Using VASP with revTPSS, we calculated the band gaps of 11 crystals that contain caesium, and the results are collected in the table. Geometries come from an earlier relaxation with PBE. Only the formula is needed for the mean atomic mass, so it is not a result of the calculations.

```
crystal       structure  band gap (eV)  mean atomic mass (u)
CsNiP3O9             R3           2.26                    31
CsTlF3            Fm-3m           2.30                    79
Cs2KScH6          Fm-3m           3.35                    36
CsAuBr3            C2/m           0.66                   114
Cs2HgPdI6        I4/mmm           1.08                   133
CsHfCuN2          P-4m2           0.26                    81
CsRbCa2Y2Te6       Amm2           1.54                   103
Cs2HgPdI5Cl        Fmm2           1.24                   124
CsAuBr3          I4/mmm           0.77                   114
CsRbKScH6         F-43m           3.41                    31
Cs2HgPdCl6       I4/mmm           1.35                    79
```

Across the table, mean atomic mass mostly falls as band gap increases, so a larger band gap tends to mean a lower mean atomic mass. Cs2HgPdI5Cl and CsHfCuN2 run against this tendency: Cs2HgPdI5Cl has the larger band gap of the two (1.24 eV against 0.26 eV), yet its mean atomic mass is higher (124 u against 81 u). Among all entries, CsRbKScH6 shows the largest band gap (3.41 eV) and CsHfCuN2 the smallest (0.26 eV). Similar band gap need not mean similar mean atomic mass: CsNiP3O9 (2.26 eV, 31 u) and CsTlF3 (2.30 eV, 79 u) show this.